### Crystals of space group P-43m compared by band gap, volume per atom, minimum optical phonon frequency and maximum zone-centre phonon frequency without LO shift

We calculated the band gap, volume per atom, minimum optical phonon frequency and maximum zone-centre phonon frequency without LO shift for 8 crystals of space group P-43m with r2SCAN in the unnamed plane-wave code, and the results are listed below.

```
crystal,band gap (eV),volume per atom (Å³),min. optical phonon at Γ (cm⁻¹),"max. phonon at Γ, no LO shift (cm⁻¹)"
In7Au4Sb,0.000,24.09,48.5,145.8
GeSn4C3,0.000,18.89,97.4,527.5
GePb4C3,0.000,21.75,58.2,462.6
MgHg3Te4,0.347,35.05,14.3,242.2
AlIn3Sb4,0.517,33.63,41.4,290.6
Y3ZnTlP4,1.208,30.19,51.9,307.5
ZrSn3C4,2.094,16.26,131.4,701.3
Hf3TiO8,3.909,10.72,101.1,749.6
```

The largest volume per atom belongs to MgHg3Te4 (35.05 Å³), and the smallest to Hf3TiO8 (10.72 Å³). Crystals with a larger volume per atom mostly have a lower minimum optical phonon frequency. The trend is not followed by Y3ZnTlP4 and In7Au4Sb. The volume per atom of Y3ZnTlP4 is larger (30.19 Å³, against 24.09 Å³ for In7Au4Sb), while the minimum optical phonon frequency of Y3ZnTlP4, at 51.9 cm⁻¹, is higher than the 48.5 cm⁻¹ of In7Au4Sb.